Quasiparticle mass enhancement and maximum lasting d-shell moment of crystals that contain sulfur

The table lists the quasiparticle mass enhancement and maximum lasting d-shell moment of 14 crystals that contain sulfur, calculated with PBEsol+DMFT in w2dynamics. Before these calculations, the crystal structures were relaxed with r2SCAN. The DMFT results are for the paramagnetic state at 600 K.

| crystal | mass enhancement | max. lasting moment of a d shell (μB) |
|---|---|---|
| MoS2 (rutile) | 1.2 | 0.24 |
| Ti2S (P6_3/mmc) | 1.2 | 0.10 |
| ZnCuS2 (P3m1) | 1.0 | 0.01 |
| NiWS4 (P2/c) | 1.1 | 0.14 |
| VGe3S8 (Immm) | 1.7 | 0.57 |
| VS2 (rutile) | 1.4 | 0.46 |
| NbS (rock salt) | 1.2 | 0.24 |
| BeCuS2 (P-4m2) | 1.0 | 0.04 |
| V5S4 (I4/m) | 1.3 | 0.25 |
| VS (NiAs type) | 1.5 | 0.48 |
| Cu3SbS4 (P1) | 1.0 | 0.02 |
| TiZnCu2Se2S2 (Ama2) | 1.3 | 0.37 |
| Sr2Ni2S5O (Amm2) | 1.2 | 0.15 |
| NbS (P6_3/mmc) | 1.2 | 0.21 |

Crystals with a larger quasiparticle mass enhancement mostly have a larger maximum lasting d-shell moment as well. Compare Ti2S with NiWS4: the quasiparticle mass enhancement is 1.2 for Ti2S and 1.1 for NiWS4, while the maximum lasting d-shell moment is 0.10 μB and 0.14 μB. So the crystal with the larger quasiparticle mass enhancement here has the smaller maximum lasting d-shell moment. The 4 crystals that contain vanadium have a mean maximum lasting d-shell moment of 0.44 μB, the others a mean of 0.15 μB.